We calculated the minimum direct gaps of 10 crystals that contain aluminium with WC, using GPAW 26.7.0. The results are collected in the table. Before these calculations, all structures were relaxed with PBEsol. Mind that the mean atomic mass is not calculated here. It is fixed by the chemical formula.

```
crystal            minimum direct gap (eV)  mean atomic mass (u)
Al2GaSbP2 (I-4m2)                    1.011                    51
AlInP2 (P-4m2)                       1.674                    51
AlGaInP3 (Imm2)                      1.470                    51
AlGa2InP4 (I-42m)                    1.497                    51
AlGa3P4 (Amm2)                       1.498                    45
AlGa5N6 (R3)                         2.342                    38
AlInO3 (R32)                         2.794                    38
Al2GaP3 (Imm2)                       1.784                    36
AlGa2N3 (I-4m2)                      2.492                    35
AlGaO3 (R3m)                         2.928                    29
```

The largest minimum direct gap in the table belongs to AlGaO3, at 2.928 eV. The smallest belongs to Al2GaSbP2, at 1.011 eV. On the whole, a larger minimum direct gap goes together with a lower mean atomic mass in this table. The tendency does not hold for AlInO3 and Al2GaP3. With 2.794 eV against 1.784 eV, AlInO3 has the larger minimum direct gap, but with 38 u against 36 u, its mean atomic mass is higher.